Calculated density and volume per atom for 10 crystals that contain antimony. Method PBE, program VASP 6.6.1. Mean atomic mass: taken from the formula, not computed.

```
crystal            density (g/cm³)  mean atomic mass (u)  volume per atom (Å³)
Sb3Se (P4/mmm)               7.193                 111.1                 25.64
ZnSbO2 (P6_3/mmc)            6.498                  54.8                 14.00
InSb2 (fluorite)             6.261                 119.4                 31.68
Ga4SbN3 (Pmm2)               6.081                  55.3                 15.11
YSb (rock salt)              5.852                 105.3                 29.89
In4SbAs3 (I-42m)             5.351                 100.7                 31.26
SbP5 (P-62m)                 4.015                  46.1                 19.07
SbS2 (P6_3/mmc)              3.655                  62.0                 28.15
Al4B3Sb (P6/mmm)             3.506                  32.8                 15.52
Al4B3Sb (P4mm)               3.129                  32.8                 17.39
```

In most rows a larger volume per atom goes with a higher mean atomic mass. Exception: Al4B3Sb (P4mm) has the larger volume per atom (17.39 Å³ vs 14.00 Å³ for ZnSbO2), but its mean atomic mass is lower (32.8 u vs 54.8 u). In4SbAs3 against Sb3Se is a further case. The volume per atom of In4SbAs3 is larger (31.26 Å³ against 25.64 Å³), while its mean atomic mass, at 100.7 u, is lower than the 111.1 u found for Sb3Se. InSb2 has the largest volume per atom in the table, 31.68 Å³. ZnSbO2 has the smallest, 14.00 Å³.